Below are 9 crystals that contain tin with their net spin moment per atom outside the frozen 4f shells, formation energy and volume per atom. The values come from PBE calculations in VASP. The mean atomic mass is not a calculated result. It follows from the formula.

```json
[
  {"crystal": "PrFe5Sn", "structure": "Pnma", "net moment per atom, without frozen 4f (μB)": 1.536, "formation energy (eV/atom)": -0.040, "mean atomic mass (u)": 76.98, "volume per atom (Å³)": 15.9},
  {"crystal": "Tm3Mn9Si2Sn3", "structure": "P-62m", "net moment per atom, without frozen 4f (μB)": 1.220, "formation energy (eV/atom)": -0.132, "mean atomic mass (u)": 83.15, "volume per atom (Å³)": 16.6},
  {"crystal": "TmMn6Sn6", "structure": "P6/mmm", "net moment per atom, without frozen 4f (μB)": 0.987, "formation energy (eV/atom)": -0.117, "mean atomic mass (u)": 93.14, "volume per atom (Å³)": 17.7},
  {"crystal": "DyMn6Sn6", "structure": "P6/mmm", "net moment per atom, without frozen 4f (μB)": 0.989, "formation energy (eV/atom)": -0.122, "mean atomic mass (u)": 92.65, "volume per atom (Å³)": 17.8},
  {"crystal": "PrFe6Sn6", "structure": "Cmcm", "net moment per atom, without frozen 4f (μB)": 1.023, "formation energy (eV/atom)": -0.092, "mean atomic mass (u)": 91.40, "volume per atom (Å³)": 17.9},
  {"crystal": "HoNiSn4", "structure": "Cmmm", "net moment per atom, without frozen 4f (μB)": 0.000, "formation energy (eV/atom)": -0.337, "mean atomic mass (u)": 116.41, "volume per atom (Å³)": 23.5},
  {"crystal": "Er6Co2Sn", "structure": "Immm", "net moment per atom, without frozen 4f (μB)": 0.000, "formation energy (eV/atom)": -0.356, "mean atomic mass (u)": 137.79, "volume per atom (Å³)": 24.4},
  {"crystal": "Ho18Co5Sn4", "structure": "Pm", "net moment per atom, without frozen 4f (μB)": 0.000, "formation energy (eV/atom)": -0.353, "mean atomic mass (u)": 138.45, "volume per atom (Å³)": 25.4},
  {"crystal": "Nd3Mn2Sn7", "structure": "Cmmm", "net moment per atom, without frozen 4f (μB)": 0.000, "formation energy (eV/atom)": -0.385, "mean atomic mass (u)": 114.46, "volume per atom (Å³)": 25.5}
]
```

The highest formation energy belongs to PrFe5Sn (-0.040 eV/atom) and the lowest to Nd3Mn2Sn7 (-0.385 eV/atom). On the whole, the net spin moment per atom outside the frozen 4f shells is larger where the formation energy is higher. Compare TmMn6Sn6 with Tm3Mn9Si2Sn3: the formation energy is -0.117 eV/atom and -0.132 eV/atom respectively, so TmMn6Sn6 has the higher formation energy, yet its net spin moment per atom outside the frozen 4f shells is smaller (0.987 μB against 1.220 μB).